Calculated effective electron mass and band gap for crystals that contain magnesium

For this table I ran VASP with r2SCAN+D3(BJ) on 6 crystals that contain magnesium and took their effective electron mass and band gap from the output. The structures themselves come from an earlier relaxation with PBE.

| crystal | electron mass (mₑ) | band gap (eV) |
|---|---|---|
| Mg2Cd3HgTe6 (Cm) | 0.116 | 1.216 |
| Mg6HgTe7 (R3m) | 0.152 | 1.127 |
| MgGeO3 (C2/m) | 0.359 | 3.327 |
| MgZnCdS3 (P3m1) | 0.210 | 2.101 |
| MgCdSn2O6 (R3) | 0.244 | 2.178 |
| MgSiO3 (C2/m) | 0.428 | 5.200 |

As far as I can see, effective electron mass and band gap tend to rise together here. Mg6HgTe7 and Mg2Cd3HgTe6 don't fit the trend. Although Mg6HgTe7 has the larger effective electron mass (0.152 mₑ versus 0.116 mₑ), its band gap is smaller: 1.127 eV against 1.216 eV.

One caveat: calculations of this sort cannot confirm that every crystal here can be made, and some are only known on paper.